Mean nearest-neighbour distance and density for a set of crystals of space group P4/mmm

For 8 crystals of space group P4/mmm, the mean nearest-neighbour distance and density were calculated with PBE, using the unnamed plane-wave code, and the results are collected in the following table. The mean atomic mass given in the table is not a result of the calculations but follows directly from the formula.

```
crystal     mean nearest-neighbour distance (Å)  density (g/cm³)  mean atomic mass (u)
La2BiSb                                    3.30            7.024                 152.1
KGdIr2S6                                   2.52            6.275                  77.3
Mn2Fe4CoPt                                 2.48            9.889                  73.4
Ba2TaBiO6                                  2.27            7.765                  76.1
Sr2ZrNbO6                                  2.21            5.417                  45.5
CsYCr2O6                                   2.07            5.970                  42.2
RbYCr2O6                                   2.06            5.516                  37.4
KYCr2O6                                    2.04            4.950                  32.8
```

Mn2Fe4CoPt stands at the upper end of the range, with a density of 9.889 g/cm³, and KYCr2O6 at the lower end, with 4.950 g/cm³. The density and the mean nearest-neighbour distance rise together in most cases, though not in every pair of crystals. One departure concerns Mn2Fe4CoPt and La2BiSb. With a density of 9.889 g/cm³, Mn2Fe4CoPt exceeds La2BiSb (7.024 g/cm³), while its mean nearest-neighbour distance, at 2.48 Å, is smaller than that of La2BiSb, at 3.30 Å. A mean density of 5.924 g/cm³ is found for the 5 crystals that contain oxygen, as against 7.729 g/cm³ for the rest of the table. It is generally found that PBE slightly overestimates volumes, which leads to densities that are slightly too low.